For 10 crystals with the Heusler structure that contain copper, I give the Debye temperature and lattice parameter a below. These are calculated values, obtained with LDA as implemented in GPAW 26.7.0. Unlike the other columns, the mean atomic mass follows from the formula alone.

| crystal | elastic Debye temperature (K) | mean atomic mass (u) | a (Å) |
|---|---|---|---|
| HfZnCu2 | 294.01 | 92.7 | 6.0176 |
| HfAlCu2 | 334.86 | 83.1 | 6.0786 |
| TiInCu2 | 354.17 | 72.4 | 6.0888 |
| ScInCu2 | 356.71 | 71.7 | 6.2332 |
| ZrZnCu2 | 336.51 | 70.9 | 6.0531 |
| NbAlCu2 | 340.35 | 61.7 | 5.9855 |
| ScGaCu2 | 359.21 | 60.4 | 6.0314 |
| TiAlCu2 | 457.28 | 50.5 | 5.8988 |
| ScAlCu2 | 431.30 | 49.8 | 6.0590 |
| Al2NiCu | 493.34 | 44.1 | 5.7489 |

Al2NiCu has the highest Debye temperature here (493.34 K), while HfZnCu2 has the lowest (294.01 K). On the whole, a higher Debye temperature mostly comes with a lower mean atomic mass here.

TiInCu2 and ZrZnCu2 do not fit the tendency. With 354.17 K against 336.51 K, TiInCu2 has the higher Debye temperature, while its mean atomic mass of 72.4 u is higher than the 70.9 u of ZrZnCu2. For the 5 entries that contain aluminium, the mean Debye temperature comes to 411.43 K. For the others it is 340.12 K. HfAlCu2 and NbAlCu2 share almost the same Debye temperature, at 334.86 K and 340.35 K, but their mean atomic mass differs, 83.1 u for HfAlCu2 and 61.7 u for NbAlCu2. I see a steady fall of the Debye temperature in the series ScAlCu2 431.30 K, ScGaCu2 359.21 K, ScInCu2 356.71 K, where one element moves down its group.